Crystals with the zinc-blende structure compared by minimum direct gaps

For 6 crystals with the zinc-blende structure, we calculated minimum direct gaps with HSE06+D3(BJ), using VASP 6.6.1. The results are given in the following table. The crystal structures used here had been relaxed beforehand with PBE. Only the mean atomic mass is not a calculated quantity here. It is fixed by the formula.

\begin{tabular}{lrr}
\hline
crystal & minimum direct gap (eV) & mean atomic mass (u) \\
\hline
CuBr & 2.13 & 71.72 \\
CuI & 2.56 & 95.22 \\
GaN & 2.80 & 41.87 \\
CuCl & 2.34 & 49.50 \\
AlSb & 2.10 & 74.37 \\
InSb & 0.16 & 118.29 \\
\hline
\end{tabular}

Of all entries, InSb shows the smallest minimum direct gap, 0.16 eV, and GaN the largest, 2.80 eV. The mean atomic mass and the minimum direct gap tend to move in opposite directions: a higher mean atomic mass usually comes with a smaller minimum direct gap. An exception is found in CuI and CuBr. The mean atomic mass is 95.22 u for CuI and 71.72 u for CuBr, so CuI has the higher mean atomic mass, while its minimum direct gap, 2.56 eV, is larger than that of CuBr, 2.13 eV. The series CuCl 2.34 eV, CuBr 2.13 eV, CuI 2.56 eV replaces one element by the next one down the same group, and the minimum direct gap does not change in a single direction.